## Calculated density of states near the Fermi level, volume per atom and density for crystals of two elements

Here we turn to 19 crystals of two elements. Their density of states near the Fermi level, volume per atom and density, as calculated with TPSS in VASP 6.6.1, are listed in the table that follows. We should add that the mean atomic mass does not come from the calculations, since it is fixed by the chemical formula alone.

```
crystal	structure	DOS within 0.2 eV of the Fermi level (states/eV per atom)	volume per atom (Å³)	mean atomic mass (u)	density (g/cm³)
ZrC	rock salt	0.153	13.05	51.62	6.566
TaB	rock salt	0.184	12.03	95.88	13.233
TaGa3	I4/mmm	0.195	15.58	97.53	10.395
TiFe	CsCl type	0.250	12.57	51.86	6.849
BaC2	P6/mmm	0.265	12.42	53.78	7.190
TiGe	P6_3/mmc	0.280	20.89	60.25	4.790
GeH	P4_2/mmc	0.286	12.08	36.82	5.059
Si2Sn	P-3m1	0.312	24.20	58.29	4.000
Al2Pt	antifluorite	0.390	17.32	83.01	7.961
YO	rock salt	0.396	13.81	52.45	6.306
V2C	CdI2 type	0.476	10.76	37.96	5.860
IrGe	Pnma	0.527	15.66	132.43	14.041
InBi	P4/mmm	0.536	29.36	161.90	9.155
VSi2	P6_222	0.568	12.46	35.70	4.757
WAs	I4_1md	0.630	16.17	129.38	13.282
Ti6O	P-31m	0.733	15.03	43.31	4.786
AuPd	CsCl type	0.756	16.20	151.69	15.553
NiPt2	fluorite	1.037	15.61	149.62	15.916
TiNi	CsCl type	1.383	13.21	53.28	6.696
```

- We can see a general tendency here: where the volume per atom is larger, the mean atomic mass is mostly higher as well.
- Ti6O is one case that doesn't fit. Its volume per atom of 15.03 Å³ is larger than the 12.03 Å³ of TaB. Its mean atomic mass of 43.31 u is lower than the 95.88 u of TaB.
- The 3 crystals that contain carbon have a mean volume per atom of 12.08 Å³, while the remaining ones average 16.39 Å³.